Listed below are the band gap, mean nearest-neighbour distance and formation energy of 14 crystals that contain sulfur, as calculated with WC in Quantum ESPRESSO. The mean atomic mass in the table is not a calculated result. It follows directly from the formula.

| crystal | band gap (eV) | mean nearest-neighbour distance (Å) | mean atomic mass (u) | formation energy (eV/atom) |
|---|---|---|---|---|
| NaSbS2 (C2/m) | 0.245 | 2.61 | 52 | -0.69 |
| SnS2 (I-42d) | 1.686 | 2.41 | 61 | -0.31 |
| LiZnInS2 (I-4m2) | 1.349 | 2.57 | 50 | -0.72 |
| La3TeS2 (I4/mmm) | 0.000 | 2.92 | 101 | -1.94 |
| Zn6TeSe3S2 (P3m1) | 0.214 | 2.40 | 68 | -0.63 |
| Hg3TeS2 (P3m1) | 0.000 | 2.58 | 132 | -0.13 |
| GeS2 (I-42d) | 2.318 | 2.23 | 46 | -0.33 |
| Zn3TeS2 (P3m1) | 0.241 | 2.37 | 65 | -0.63 |
| ScS (rock salt) | 0.000 | 2.58 | 39 | -2.02 |
| LaS (rock salt) | 0.000 | 2.91 | 85 | -2.24 |
| LiZnAgS2 (I-4m2) | 0.441 | 2.50 | 49 | -0.47 |
| NaSbS2 (P4/mmm) | 0.000 | 2.69 | 52 | -0.60 |
| MgZnSeS (P3m1) | 1.581 | 2.42 | 50 | -0.97 |
| GeSnS4 (I-4) | 1.928 | 2.26 | 53 | -0.32 |

Among the entries, 4 crystals contain tellurium. Their band gap averages 0.114 eV, and that of the other crystals 0.955 eV. In most cases, the crystal with the larger band gap has the smaller mean nearest-neighbour distance. This does not hold for LiZnInS2 and Zn6TeSe3S2. The band gap of LiZnInS2 is larger (1.349 eV against 0.214 eV), but its mean nearest-neighbour distance of 2.57 Å is larger than the 2.40 Å of Zn6TeSe3S2. Compare MgZnSeS with Zn3TeS2 as well: with 1.581 eV against 0.241 eV, MgZnSeS has the larger band gap, but with 2.42 Å against 2.37 Å, its mean nearest-neighbour distance is larger.